Here we compare 14 crystals of three elements in terms of their maximum atomic spin moments. The values were computed with PBE, using Quantum ESPRESSO 7.5. It should be kept in mind that the mean atomic mass follows from the formula alone and is not a computed result.

| crystal | structure | mean atomic mass (u) | max. spin moment of an atom (μB) |
|---|---|---|---|
| LiCo6Bi4 | P-6m2 | 108.8 | 1.30 |
| Sr2Cd5Co5 | P-6m2 | 86.0 | 1.71 |
| Fe3Ni2Pt | Cmmm | 80.0 | 2.88 |
| Mn2AlSb | P2_1 | 64.7 | 2.37 |
| NbMnP | Pnma | 59.6 | 1.10 |
| VIrO3 | R3c | 58.2 | 1.42 |
| Al2CoAg | P4/mmm | 55.2 | 0.58 |
| Nb3CrN4 | R-3m | 48.3 | 2.15 |
| MnNiP2 | P-3m1 | 43.9 | 2.01 |
| CdCoO3 | Pnma | 43.9 | 1.01 |
| CoNi2O3 | P-3m1 | 37.4 | 2.47 |
| VCoN2 | R-3m | 34.5 | 0.88 |
| Li2MoF6 | P4_2/mnm | 24.9 | 1.07 |
| CoP2O6 | C2/c | 24.1 | 2.55 |

Knowing the mean atomic mass of a crystal here tells us little about its maximum atomic spin moment, since the two do not appear to be related in any clear way.